For 9 crystals of space group I-4 that contain sulfur, the table reports the Poisson's ratio, elastic constant C11, maximum zone-centre phonon frequency without LO shift and density as calculated with PET-OMAD-S in UPET.

```
crystal     Poisson's ratio  C11 (GPa)  max. phonon at Γ, no LO shift (cm⁻¹)  density (g/cm³)
AlGaAg2S4            0.3732         90                                   420              4.4
Ga2HgS4              0.2595         56                                   355              5.0
HfZnCu2S4            0.3905         99                                   373              5.4
NaGaSnS4             0.3358         39                                   359              3.1
HfCuAgHgS4           0.3990         84                                   368              6.4
BPS4                 0.2071         90                                   678              2.5
GaAuSnS4             0.2878         49                                   343              5.3
TiSnS4               0.2280         21                                   418              3.2
ZnCuAgSiS4           0.3436        102                                   488              4.3
```

HfCuAgHgS4 shows the highest Poisson's ratio in the table, at 0.3990, while BPS4 shows the lowest Poisson's ratio, at 0.2071. Crystals with a higher density tend to have a higher Poisson's ratio as well, though not in every case.

Against the trend, the Poisson's ratio of Ga2HgS4 is lower than that of NaGaSnS4, 0.2595 against 0.3358, although its density is higher, 5.0 g/cm³ against 3.1 g/cm³. Among the crystals that contain copper, 3 in number, the Poisson's ratio averages 0.3777. Among the rest it averages 0.2819. A similar density does not mean a similar Poisson's ratio: HfZnCu2S4 has 5.4 g/cm³ and 0.3905, GaAuSnS4 has 5.3 g/cm³ and 0.2878.